The following table contains minimum direct gaps for 13 crystals that contain nitrogen. The values were calculated with ABINIT at the G0W0@PBE level. The structures used here were not relaxed with the same method. They had been relaxed with LDA first. A note on the mass column. No calculation is needed for it. It comes from the chemical formula alone.

| crystal | mean atomic mass (u) | minimum direct gap (eV) |
|---|---|---|
| YInN2 (P3m1) | 58 | 1.205 |
| GaInN2 (P3m1) | 53 | 0.902 |
| Ga2InN3 (P3m1) | 49 | 1.163 |
| ScInN2 (P4/mmm) | 47 | 1.762 |
| ScInN2 (P3m1) | 47 | 2.267 |
| InAlN2 (P3m1) | 42 | 1.863 |
| Sc2InN3 (P-3m1) | 41 | 3.288 |
| ScGa2N3 (P3m1) | 38 | 3.101 |
| LiZnN (half-Heusler) | 29 | 1.460 |
| ScAlN2 (P-6m2) | 25 | 2.731 |
| ScAlN2 (P4/mmm) | 25 | 1.640 |
| KLi2BN2 (I4/mmm) | 15 | 5.849 |
| MgBe2N2 (P-3m1) | 14 | 7.052 |

For MgBe2N2 the minimum direct gap is 7.052 eV. No crystal in the table goes above that. For GaInN2 it is 0.902 eV, and none goes below. A rough rule holds in this set. A larger minimum direct gap tends to come with a lower mean atomic mass. Treat it as a tendency only.

Not every pair follows the trend. For ScInN2 (P3m1) the minimum direct gap is 2.267 eV and the mean atomic mass is 47 u. For LiZnN they are 1.460 eV and 29 u. So ScInN2 (P3m1) has the larger minimum direct gap, but its mean atomic mass is higher. The mean minimum direct gap is 1.779 eV for the 7 crystals that contain indium. It is 3.639 eV for the others in the table.